**Crystals that contain titanium: density, transverse speed of sound, shear modulus and Poisson's ratio**

Calculated with PBEsol in Quantum ESPRESSO, the density, transverse speed of sound, shear modulus and Poisson's ratio of 16 crystals that contain titanium are collected in the table below.

\begin{tabular}{lrrrrr}
\hline
crystal & structure & density (g/cm³) & transverse speed of sound (km/s) & shear modulus (GPa) & Poisson's ratio \\
\hline
Sc7Ti & P-6m2 & 3.343 & 3.29 & 36.13 & 0.26 \\
TiSiN2O & Cc & 2.826 & 3.96 & 44.30 & 0.32 \\
Ti2AsC & R-3m & 5.783 & 2.79 & 45.06 & 0.38 \\
Ti3SiC4 & P-43m & 3.726 & 3.56 & 47.19 & 0.38 \\
TiNbH4 & P4/mmm & 5.467 & 3.23 & 56.90 & 0.35 \\
TiPdSi & half-Heusler & 6.175 & 3.19 & 62.86 & 0.33 \\
Li4ZrTiO6 & C2 & 3.937 & 4.42 & 77.03 & 0.24 \\
TiB & rock salt & 4.306 & 4.41 & 83.85 & 0.30 \\
Ba2TiSnO6 & P4mm & 6.631 & 3.77 & 94.27 & 0.23 \\
BaSrTiSnO6 & F-43m & 6.248 & 4.03 & 101.56 & 0.25 \\
TiFe & CsCl type & 6.952 & 3.84 & 102.38 & 0.29 \\
TiGaN2 & P4/mmm & 6.319 & 4.71 & 140.33 & 0.26 \\
ZrTiC2 & P4/mmm & 5.937 & 5.42 & 174.17 & 0.21 \\
HfTi2N3 & P-3m1 & 8.726 & 4.61 & 185.19 & 0.23 \\
Ti2AlB6 & R-3m & 4.133 & 7.28 & 219.15 & 0.15 \\
HfTi2B6 & R-3m & 7.037 & 6.07 & 259.66 & 0.13 \\
\hline
\end{tabular}

Taken over the whole table, a lower Poisson's ratio is mostly found together with a higher transverse speed of sound. With a transverse speed of sound of 4.41 km/s, TiB exceeds Ba2TiSnO6 (3.77 km/s) in this respect, yet the Poisson's ratio of TiB, 0.30, is higher than that of Ba2TiSnO6, 0.23. Likewise, TiSiN2O has a higher transverse speed of sound than Sc7Ti (3.96 km/s and 3.29 km/s, respectively), but the Poisson's ratio of TiSiN2O is higher, at 0.32 against 0.26. Of the entries, 3 contain boron, and their mean Poisson's ratio is 0.19, compared with 0.29 for the remaining crystals.